## Results for crystals of space group P-6m2 that contain arsenic: band gaps

In this table you will find 8 crystals of space group P-6m2 that contain arsenic. I computed their band gaps with WC, running Elk 10.4.9. Before these calculations, the structures had been relaxed with another method, namely PBEsol. Unlike the other values, the mean atomic mass follows from the chemical formula and not from the calculations. As a rule, the band gaps I get from WC are smaller than those measured. I should add that calculations of this kind cannot show whether every crystal here can be made. Some exist only on paper.

| crystal | band gap (eV) | mean atomic mass (u) |
|---|---|---|
| KSr2AsCl2 | 0.597 | 60 |
| KZnAs | 0.271 | 60 |
| KSr2AsI2 | 0.983 | 91 |
| Cs2YAsSe | 0.000 | 102 |
| BaAuAs | 0.000 | 136 |
| BaCuAs | 0.000 | 92 |
| BaAgAs | 0.000 | 107 |
| BaLiAs | 0.522 | 73 |

Where the band gap is larger, the mean atomic mass is mostly lower. I would point to KSr2AsI2 and KZnAs as a case that goes against this. Although KSr2AsI2 has the larger band gap (0.983 eV, compared with 0.271 eV), its mean atomic mass (91 u) is higher than that of KZnAs (60 u).